## A table of maximum zone-centre phonon frequency without LO shift and minimum optical phonon frequency for crystals of three elements

For 10 crystals of three elements, the maximum zone-centre phonon frequency without LO shift and minimum optical phonon frequency were calculated with MACE-MPA-0+D3(BJ) in MACE 0.3.16, and the table gathers the results. The mean atomic mass is not a calculated result. It follows directly from the chemical formula.

```
crystal           mean atomic mass (u)  max. phonon at Γ, no LO shift (cm⁻¹)  min. optical phonon at Γ (cm⁻¹)
TiVO4 (P2_1/m)                    27.1                                   960                             21.1
Sc3TaO7 (C222_1)                  38.9                                   935                            -60.8
CaZrO3 (I4/mcm)                   35.9                                   810                           -175.3
ScAlO3 (R-3c)                     24.0                                   759                           -219.3
YGaO3 (R-3c)                      41.3                                   708                            -89.9
ScInO3 (Pmn2_1)                   41.6                                   628                             41.6
TiBrN (Pmmn)                      47.3                                   586                             70.8
HfIN (R-3m)                      106.5                                   562                             58.7
LaLuSe3 (Pnma)                   110.2                                   207                             28.8
HgZnTe2 (P-4m2)                  130.3                                   167                             26.3
```

Where the mean atomic mass is higher, the minimum optical phonon frequency is usually higher too. HgZnTe2 and TiBrN do not fit the pattern. The mean atomic mass of HgZnTe2, 130.3 u, is higher than that of TiBrN, 47.3 u, but its minimum optical phonon frequency is lower: 26.3 cm⁻¹ versus 70.8 cm⁻¹. The same holds for YGaO3 compared with TiVO4. Although YGaO3 has a higher mean atomic mass (41.3 u versus 27.1 u), its minimum optical phonon frequency of -89.9 cm⁻¹ is lower than the value of 21.1 cm⁻¹ for TiVO4. In the table, negative phonon frequencies stand for imaginary ones. An imaginary frequency means the structure is not stable in this form.